Mean nearest-neighbour distance and surface energy of films that contain mercury: calculated values

Each row of the table is one of 12 films that contain mercury. The columns give mean nearest-neighbour distance and surface energy, calculated with PET-OMat-S+D3(BJ) and the program UPET 0.3.1.

| crystal | crystal structure | film | mean nearest-neighbour distance (Å) | surface energy (J/m²) |
|---|---|---|---|---|
| CdHgTeS(11-20) | R3m | 4.4 Å | 2.56 | 0.27 |
| Zn2Hg3Te4Se(010) | Cm | 9.0 Å | 2.62 | 0.31 |
| Cd2HgTe2S(010) | Imm2 | 4.5 Å | 2.64 | 0.32 |
| HgCdTe2(11-20) | R3m | 6.9 Å | 2.80 | 0.33 |
| Be2CdHgS4(11-20) | P3m1 | 5.6 Å | 2.21 | 0.36 |
| HgS(110) | zinc blende | 14.6 Å | 2.53 | 0.37 |
| ZnCd2Hg3Te3S3(010) | Cm | 6.5 Å | 2.53 | 0.37 |
| CdHgS2(11-20) | P3m1 | 4.2 Å | 2.47 | 0.38 |
| CdHgSeS(11-20) | R3m | 6.4 Å | 2.54 | 0.43 |
| Cd4HgS5(11-20) | R3m | 6.3 Å | 2.50 | 0.54 |
| ZnHgO2(11-20) | P3m1 | 6.7 Å | 1.97 | 0.57 |
| Hg2P3Cl(001) | C2/c | 15.0 Å | 2.42 | 0.74 |

Of all the crystals, Hg2P3Cl(001) has the highest surface energy, with 0.74 J/m². At the other end stands CdHgTeS(11-20), with 0.27 J/m². The mean nearest-neighbour distance and the surface energy are roughly opposed here. A larger mean nearest-neighbour distance generally comes with a lower surface energy. An exception to the trend: CdHgSeS(11-20) has a larger mean nearest-neighbour distance than Be2CdHgS4(11-20) (2.54 Å against 2.21 Å), but a higher surface energy (0.43 J/m² against 0.36 J/m²).